Computed band gaps of crystals of space group I-4m2

We calculate the band gaps of 9 crystals of space group I-4m2 with SCAN in VASP 6.6.1 and collect the values in the table below. All structures were relaxed with PBEsol before these calculations. The mean atomic mass is not a result of the calculations but follows from the formula.

```
crystal	band gap (eV)	mean atomic mass (u)
YInMoGeS8	0.0	52
CoNiPt2	0.0	127
RbMn2AsSe	0.0	70
AlIn2Sb2As	0.3	96
In5SbP4	0.3	82
Si3GeSn2	0.5	66
B3AsN2	1.0	23
B3PN2	1.5	15
Mg2Zn3O5	1.8	32
```

The 3 crystals that contain indium have a mean band gap of 0.2 eV, the others one of 0.8 eV. The table shows a tendency for the band gap to decrease as the mean atomic mass increases. AlIn2Sb2As breaks the pattern relative to YInMoGeS8. Its mean atomic mass is higher (96 u against 52 u), and still its band gap is larger (0.3 eV against 0.0 eV).

Such calculations leave open whether all these crystals can be made, and several of them exist only as calculated structures.